A table of crystals of three elements: density and volume per atom

Using MACE-MPA-0 in MACE 0.3.16, we calculated the density and volume per atom of 8 crystals of three elements, and the results are collected in the table below. The mean atomic mass needs no calculation of this kind, as it follows from the formula alone.

| crystal | mean atomic mass (u) | density (g/cm³) | volume per atom (Å³) |
|---|---|---|---|
| ZrSi3O8 (C2/m) | 25 | 4.6 | 9.1 |
| Li8ZrO6 (R-3) | 16 | 2.9 | 9.2 |
| CuSiB (P6_3/mmc) | 34 | 4.8 | 11.8 |
| Zr3AlC2 (P6_3/mmc) | 54 | 5.6 | 16.0 |
| NiPdSn2 (Pmn2_1) | 101 | 9.0 | 18.6 |
| Ba2CdO3 (Pnma) | 73 | 6.3 | 19.0 |
| RhSbSe (P2_13) | 101 | 8.2 | 20.4 |
| NaAlTe2 (I4/mcm) | 76 | 4.3 | 29.6 |

NaAlTe2 has the largest volume per atom in the table, 29.6 Å³, and ZrSi3O8 the smallest volume per atom, 9.1 Å³. Where the volume per atom is larger, the mean atomic mass is usually higher as well. The trend is not without exceptions. The volume per atom of NaAlTe2 is larger than that of NiPdSn2, 29.6 Å³ compared with 18.6 Å³, but the mean atomic mass of NaAlTe2 is lower: 76 u against 101 u. Among the 3 crystals that contain zirconium, the mean volume per atom comes to 11.4 Å³, whereas the other crystals average 19.9 Å³.